# Table of bulk modulus, Debye temperature and mean nearest-neighbour distance for crystals that contain tin

The values of bulk modulus, Debye temperature and mean nearest-neighbour distance in this table are calculated, not measured. They come from rigid-ion Morse runs in LAMMPS 22 Jul 2025 for 14 crystals that contain tin. The mean atomic mass is not a calculated result. It follows from the formula.

| crystal | structure | bulk modulus (GPa) | elastic Debye temperature (K) | mean nearest-neighbour distance (Å) | mean atomic mass (u) |
|---|---|---|---|---|---|
| Si6GeSnO16 | C2 | 8 | 392.11 | 1.6140 | 26 |
| Zn2SiSnO6 | R-3 | 122 | 418.53 | 1.8456 | 37 |
| Sr4GeSnO8 | C2/m | 121 | 447.13 | 2.1056 | 48 |
| BaCaSn2O6 | Amm2 | 141 | 514.83 | 2.1732 | 51 |
| Ba2TiSnO6 | P4/mmm | 158 | 516.73 | 2.1731 | 54 |
| BaSr2Sn3O9 | P-3m1 | 155 | 517.21 | 2.2079 | 54 |
| BaSr3Sn4O12 | Im-3m | 155 | 518.05 | 2.2087 | 53 |
| BaSrZrSnO6 | Pmmm | 166 | 534.91 | 2.2259 | 53 |
| Ba4Zr3SnO12 | P4/mmm | 174 | 537.65 | 2.2557 | 57 |
| Ca2ZrSnO6 | Pmm2 | 150 | 555.97 | 2.1359 | 39 |
| ZrGe2SnO8 | C222 | 208 | 557.08 | 1.9113 | 40 |
| Sr2ZrSnO6 | Fm-3m | 167 | 559.15 | 2.2130 | 48 |
| Sr2ZrSnO6 | P4mm | 168 | 566.81 | 2.2140 | 48 |
| SiGeSn2O8 | P2/m | 253 | 693.23 | 1.8766 | 39 |

Sorting by Debye temperature roughly sorts by bulk modulus in the same direction. The match is not exact. Ca2ZrSnO6 has a higher Debye temperature than Ba2TiSnO6, at 555.97 K against 516.73 K. Yet its bulk modulus is lower, at 150 GPa against 158 GPa.